Calculated change in volume per atom, gap between filled and empty levels and substitution energy for strontium-doped crystals

Here we have 8 strontium-doped crystals, and for each of them the change in volume per atom, gap between filled and empty levels and substitution energy as calculated with PBE. The calculations were run in Quantum ESPRESSO.

```
crystal,crystal structure,defect,change in volume (%),gap between filled and empty levels (eV),substitution energy (eV)
CaSnO3,cubic perovskite,"Sr-doped, cell of 40 atoms",0.4,1.35,-0.53
BaCaTi2O6,Pmm2,"Sr-doped, cell of 40 atoms",-1.0,2.05,-0.12
BaF2,fluorite,"Sr-doped, cell of 24 atoms",-2.3,6.50,-0.02
BaSnO3,cubic perovskite,"Sr-doped, cell of 40 atoms",-0.6,0.49,0.06
BaO2,I4/mmm,"Sr-doped, cell of 24 atoms",-1.9,2.32,0.10
BaSnS2,P2_1/c,"Sr-doped, cell of 32 atoms",-1.2,1.55,0.12
BaZr2PbO6,Pmm2,"Sr-doped, cell of 40 atoms",-0.4,3.38,0.16
LaNbO4,I4_1/a,"Sr-doped, cell of 24 atoms",0.9,0.00,3.87
```

As a rule, though not a strict one, the crystals with a larger gap between filled and empty levels are those with a smaller change in volume per atom. Sr-doped BaZr2PbO6 does not fit this tendency: its gap between filled and empty levels is larger than that of Sr-doped BaSnS2 (3.38 eV against 1.55 eV), yet its change in volume per atom is larger (-0.4 % against -1.2 %). The defects carry no charge, and the energies assume that atoms are exchanged with the pure elements.